Computed elastic constant C13, density of states near the Fermi level and Debye temperature, crystals of three elements

The table below lists the elastic constant C13, density of states near the Fermi level and Debye temperature of 7 crystals of three elements, which I calculated with optB88-vdW in SIESTA 5.4.2.

| crystal | structure | C13 (GPa) | DOS within 0.2 eV of the Fermi level (states/eV per atom) | elastic Debye temperature (K) |
|---|---|---|---|---|
| ZrTiN2 | P4/mmm | 112.6 | 0.4 | 754 |
| HfGeN2 | P4/mmm | 106.1 | 0.4 | 431 |
| ZrHfN2 | P4/mmm | 108.1 | 0.3 | 550 |
| SrCuO2 | P4/mmm | 43.0 | 0.2 | 483 |
| Rb2Sn2O5 | P4/mmm | 35.3 | 0.2 | 314 |
| SrZnO2 | P4/mmm | 28.3 | 0.1 | 447 |
| BaAgAs | P-6m2 | 21.3 | 0.0 | 238 |

- Of all entries, ZrTiN2 comes out with the highest elastic constant C13 (112.6 GPa). The lowest elastic constant C13 is that of BaAgAs, at 21.3 GPa.
- As a rule in this table, a higher elastic constant C13 goes together with a higher density of states near the Fermi level.
- An exception is ZrHfN2: its elastic constant C13 is higher than that of HfGeN2 (108.1 GPa against 106.1 GPa), yet its density of states near the Fermi level is lower (0.3 states/eV per atom against 0.4 states/eV per atom).
- Averaged over the 3 crystals that contain nitrogen, the elastic constant C13 is 108.9 GPa. For the rest it is 32.0 GPa.